Crystals of space group Cc: calculated minimum optical phonon frequency, shear modulus and longitudinal speed of sound

In the table, calculated values of the minimum optical phonon frequency, shear modulus and longitudinal speed of sound are given for 13 crystals of space group Cc. The calculations were performed with UPET at the PET-OMat-S level.

| crystal | min. optical phonon at Γ (cm⁻¹) | shear modulus (GPa) | longitudinal speed of sound (km/s) |
|---|---|---|---|
| InAuSn3 | 30 | 11.2 | 2.76 |
| Ni3IrSi4 | 78 | 69.1 | 5.87 |
| Si3GeC2 | 144 | 113.0 | 8.92 |
| MgMnZnN3 | 116 | 53.4 | 6.87 |
| NbVO5 | 117 | 54.5 | 6.20 |
| ZnSiAsP | 89 | 48.6 | 5.92 |
| Ge2SnN4 | 95 | 72.8 | 6.43 |
| Hf2SiN4 | 69 | 77.0 | 5.43 |
| Nb3AsP2 | 130 | 98.7 | 6.68 |
| NbAlBi | 45 | 39.6 | 4.11 |
| WSnO5 | 83 | 56.9 | 4.70 |
| ZrHfSi3 | 88 | 55.5 | 5.39 |
| ScAlAsP | 85 | 15.8 | 5.33 |

The extremes of the minimum optical phonon frequency are given by Si3GeC2 with 144 cm⁻¹ at the upper end and by InAuSn3 with 30 cm⁻¹ at the lower end. Crystals with a higher longitudinal speed of sound tend to have a higher minimum optical phonon frequency as well. A departure from this tendency is seen for Ni3IrSi4 and ZrHfSi3. Although the longitudinal speed of sound of Ni3IrSi4 (5.87 km/s) is higher than that of ZrHfSi3 (5.39 km/s), its minimum optical phonon frequency is lower, at 78 cm⁻¹ against 88 cm⁻¹. A further exception is observed for Hf2SiN4 and WSnO5: the longitudinal speed of sound of Hf2SiN4 is higher (5.43 km/s against 4.70 km/s), but its minimum optical phonon frequency is lower than that of WSnO5 (69 cm⁻¹ against 83 cm⁻¹).